Computed formation energy and shear modulus for crystals that contain titanium

For 7 crystals that contain titanium, the formation energy and shear modulus given below were calculated at the r2SCAN level using VASP.

| crystal | structure | formation energy (eV/atom) | shear modulus (GPa) |
|---|---|---|---|
| TiSi | NiAs type | −0.4875 | 48.16 |
| MgTiN2 | I-42d | −1.4896 | 65.06 |
| Ti6AlSnC2 | Fm-3m | −0.6852 | 74.13 |
| TiAlRu2 | Heusler | −0.8390 | 100.74 |
| TiAl2O5 | Cmcm | −3.3491 | 105.93 |
| TiVN2 | P4/mmm | −1.5727 | 182.92 |
| TiSi3O8 | Cmmm | −2.9577 | 186.43 |

- In terms of formation energy, TiSi (−0.4875 eV/atom) and TiAl2O5 (−3.3491 eV/atom) mark the two ends of the range.
- As a rule, though not without exception, the crystals with a higher shear modulus show a lower formation energy.
- Ti6AlSnC2 and MgTiN2 run against this tendency. The shear modulus of Ti6AlSnC2 is higher (74.13 GPa against 65.06 GPa), yet its formation energy is higher (−0.6852 eV/atom against −1.4896 eV/atom).